**Density, Debye temperature, Poisson's ratio and longitudinal speed of sound in a set of crystals of three elements**

The table below lists density, Debye temperature, Poisson's ratio and longitudinal speed of sound for 7 crystals of three elements, all calculated with SevenNet-l3i5 in SevenNet.

```
crystal          structure  density (g/cm³)  elastic Debye temperature (K)  Poisson's ratio  longitudinal speed of sound (km/s)
Cd4Te3Se             P-43m             5.44                            154            0.346                                 3.1
Si2GeSn3              P3m1             4.74                            234            0.304                                 4.0
TaNb5Fe7               R3m             9.31                            363            0.349                                 5.5
Ta2WN3                 R32            15.50                            466            0.297                                 5.7
ZrHf3O8               P2_1             8.83                            478            0.308                                 6.2
Sr2Ti2O5            P4/mmm             4.82                            509            0.266                                 6.5
SrNbO3    cubic perovskite             5.54                            494            0.319                                 6.9
```

There is a tendency for longitudinal speed of sound and Debye temperature to rise together: where the longitudinal speed of sound is higher, the Debye temperature is usually higher too. Against the tendency, SrNbO3 and Sr2Ti2O5 stand the other way round in Debye temperature: SrNbO3 has the higher longitudinal speed of sound (6.9 km/s vs. 6.5 km/s), but a Debye temperature of 494 K, which is lower than 509 K. SrNbO3 has the highest longitudinal speed of sound here (6.9 km/s), and Cd4Te3Se the lowest (3.1 km/s).